Silicon-doped crystals compared by change in volume per atom, substitution energy and distance to the site's neighbours

The table below lists the change in volume per atom, substitution energy and distance to the site's neighbours of 7 silicon-doped crystals, calculated with PET-OMat-S in UPET.

\begin{tabular}{lrrrrr}
\hline
crystal & crystal structure & defect & change in volume (\%) & substitution energy (eV) & mean distance to neighbours (Å) \\
\hline
Al2GaN3 & Cm & Si-doped, cell of 24 atoms & -1.20 & 1.65 & 1.7992 \\
AlGa2InSb4 & Pmm2 & Si-doped, cell of 32 atoms & 0.03 & 0.97 & 2.6565 \\
NaSnSb & P6\_3mc & Si-doped, cell of 24 atoms & -2.25 & 0.96 & 3.0008 \\
GeSb2Te4 & R-3m & Si-doped, cell of 28 atoms & -1.28 & 0.43 & 2.9115 \\
AlInAsP & R3m & Si-doped, cell of 28 atoms & -2.46 & 0.22 & 2.3587 \\
Ge & diamond & Si-doped, cell of 32 atoms & -0.60 & 0.07 & 2.4442 \\
Mn3AlIr4 & Im-3m & Si-doped, cell of 32 atoms & -0.11 & -1.13 & 2.5701 \\
\hline
\end{tabular}

The largest change in volume per atom in the table belongs to Si-doped AlGa2InSb4 (0.03 %), the smallest to Si-doped AlInAsP (−2.46 %). No clear relation between substitution energy and change in volume per atom shows up in this table. For Si-doped AlGa2InSb4 and Si-doped NaSnSb, substitution energy is almost identical at 0.97 eV and 0.96 eV, whereas change in volume per atom differs clearly, at 0.03 % and −2.25 %. The defects are neutral, and their energies are for atoms exchanged with the pure elements.